# Mean nearest-neighbour distance and minimum direct gap for a set of crystals that contain titanium

Below you will find 9 crystals that contain titanium, together with their mean nearest-neighbour distance and minimum direct gap. These numbers were calculated using GPAW and rSCAN. The mean atomic mass is fixed by the formula alone, so it does not depend on the calculations.

\begin{tabular}{lrrrr}
\hline
crystal & structure & mean atomic mass (u) & mean nearest-neighbour distance (Å) & minimum direct gap (eV) \\
\hline
TiPtSi & half-Heusler & 90.34 & 2.54 & 2.054 \\
PbTiO3 & cubic perovskite & 60.61 & 2.13 & 1.888 \\
TiGeO4 & F-43m & 30.75 & 1.75 & 4.931 \\
TiO2 & rutile & 26.62 & 1.95 & 2.200 \\
TiO2 & P3\_221 & 26.62 & 1.81 & 3.985 \\
TiO2 & fluorite & 26.62 & 2.08 & 2.210 \\
TiGe & zinc blende & 60.25 & 2.52 & 0.441 \\
TiO2 & P3\_121 & 26.62 & 1.81 & 3.985 \\
TiNiSi & half-Heusler & 44.88 & 2.40 & 1.553 \\
\hline
\end{tabular}

The largest minimum direct gap in this table is that of TiGeO4, 4.931 eV, while the smallest is that of TiGe, 0.441 eV. The mean nearest-neighbour distance and the minimum direct gap tend to move in opposite directions in this table, although not without exception. Not every pair follows this. The minimum direct gap of TiPtSi (2.054 eV) is larger than that of TiNiSi (1.553 eV), even though TiPtSi has a larger mean nearest-neighbour distance, 2.54 Å against 2.40 Å. The 6 crystals that contain oxygen have a mean minimum direct gap of 3.200 eV, while the rest have a mean of 1.349 eV.